In the table below are the mean nearest-neighbour distance and lattice parameter c of 9 crystals of space group Cmc2_1 that contain oxygen. These values were not taken from elsewhere but calculated by us with CHGNet 0.3.0 in the chgnet package. The mean atomic mass in the table is not a result of the calculations but follows directly from the formula.

```
crystal    mean nearest-neighbour distance (Å)  mean atomic mass (u)  c (Å)
MgCd2O3                                  2.132                 49.52   4.79
MgSn2O3                                  2.080                 51.62   5.89
MgZnCd2O4                                2.055                 47.31   5.54
Zn2CdO3                                  2.041                 48.53   5.41
LaTaO4                                   2.039                 63.98   5.68
MgZn2O3                                  1.995                 33.84   5.26
ScTaO4                                   1.974                 48.32   5.24
MgCu2O3                                  1.955                 33.23   5.20
Si2N2O                                   1.680                 20.04   4.90
```

The mean nearest-neighbour distance ranges from 1.680 Å for Si2N2O up to 2.132 Å for MgCd2O3. The table suggests that a larger mean nearest-neighbour distance goes, more often than not, with a higher mean atomic mass. This tendency does not hold everywhere. MgCd2O3 has a larger mean nearest-neighbour distance than LaTaO4 (2.132 Å against 2.039 Å), yet its mean atomic mass of 49.52 u is lower than the 63.98 u of LaTaO4.